Ionisation energy, minimum direct gap and electron affinity of films with (110) faces from calculation

Calculations with PBEsol in GPAW supply the ionisation energy, minimum direct gap and electron affinity of the 11 films with (110) faces gathered in the following table. The crystal structures had been relaxed with LDA before these calculations.

```
crystal	crystal structure	film	ionisation energy (eV)	minimum direct gap (eV)	electron affinity (eV)
CaF2(110)	fluorite	9.4 Å	6.63	5.774	0.85
ZrHfO4(110)	I4_1/a	7.1 Å	5.71	3.559	2.22
Ta2O5(110)	Cmmm	11.0 Å	6.51	2.836	4.13
SiS2(110)	I-42d	9.5 Å	6.33	2.320	4.01
SrO(110)	rock salt	3.6 Å	3.20	1.913	1.28
CdTe(110)	zinc blende	6.8 Å	5.21	1.545	3.68
ZrSnS4(110)	Imma	5.1 Å	5.98	1.001	5.04
InCuTe2(110)	I-42d	6.5 Å	4.64	0.704	4.38
GaSb(110)	zinc blende	17.1 Å	4.49	0.703	4.01
InSb(110)	–	11 Å, Sb at the surface	4.54	0.673	4.00
In5Bi2Sb3(110)	–	11 Å, Bi at the surface	4.19	0.537	3.72
```

Between In5Bi2Sb3(110) and CaF2(110) lies the full spread in minimum direct gap, from 0.537 eV to 5.774 eV. Where the ionisation energy is higher, the minimum direct gap is usually larger too. One exception is InCuTe2(110): its ionisation energy is higher than that of SrO(110) (4.64 eV against 3.20 eV), yet its minimum direct gap, 0.704 eV, is smaller than that of SrO(110), 1.913 eV.